Minimum direct gap and volume per atom across crystals of three elements

We calculated the minimum direct gap and volume per atom of 15 crystals of three elements with PBEsol+D3, using SIESTA 5.4.2, and collect the values below.

| crystal | structure | minimum direct gap (eV) | volume per atom (Å³) |
|---|---|---|---|
| GaAlSb2 | P3m1 | 0.24 | 28.897 |
| In3AsP2 | Imm2 | 0.36 | 26.299 |
| In2HgTe4 | I-4 | 0.51 | 33.316 |
| Zn2TeSe | P3m1 | 0.61 | 25.249 |
| ZnCdTe2 | R3m | 0.90 | 30.648 |
| CdSnO3 | R-3 | 0.99 | 13.054 |
| AlIn2N3 | P-3m1 | 1.23 | 11.160 |
| MgCdSe2 | P3m1 | 1.56 | 26.415 |
| GaAlP2 | P3m1 | 1.63 | 20.354 |
| AlCuSe2 | R-3m | 1.78 | 21.403 |
| MgZnO2 | Cm | 1.89 | 11.790 |
| Zn3SeS2 | I-4m2 | 2.08 | 19.554 |
| Li4NF | I4_1/a | 2.37 | 9.546 |
| AlBN2 | P-4m2 | 2.93 | 8.054 |
| Al5InN6 | P31m | 3.20 | 11.144 |

The volume per atom and the minimum direct gap tend to move in opposite directions. Where the volume per atom is larger, the minimum direct gap is mostly smaller. An exception appears between ZnCdTe2 (volume per atom 30.648 Å³, minimum direct gap 0.90 eV) and In3AsP2 (volume per atom 26.299 Å³, minimum direct gap 0.36 eV). The volume per atom is larger for ZnCdTe2, but its minimum direct gap is larger. A similar volume per atom does not guarantee a similar minimum direct gap. In3AsP2 and MgCdSe2 have volumes per atom of 26.299 Å³ and 26.415 Å³ but minimum direct gaps of 0.36 eV and 1.56 eV. The volume per atom spans from 8.054 Å³ for AlBN2 to 33.316 Å³ for In2HgTe4. Among the 4 crystals that contain nitrogen, the volume per atom averages 9.976 Å³. Outside this group the average is 23.362 Å³.